The following table gives calculated volumes per atom for 7 crystals of space group P-1. The calculations used MACE-MPA-0 and were carried out with MACE. The mean atomic mass is not a calculated result. It follows directly from the chemical formula.

| crystal | volume per atom (Å³) | mean atomic mass (u) |
|---|---|---|
| K2Si4O9 | 16.835 | 22 |
| Li3AlMo2As2O14 | 11.770 | 28 |
| Zn2AsHO5 | 12.259 | 32 |
| Al4Co | 14.640 | 33 |
| Cs2Li2SiO4 | 16.760 | 41 |
| LaBN2 | 12.983 | 44 |
| CuWO4 | 11.892 | 52 |

These data do not suggest a clear dependence of the volume per atom on the mean atomic mass. Values of the volume per atom lie between 11.770 Å³, for Li3AlMo2As2O14, and 16.835 Å³, for K2Si4O9.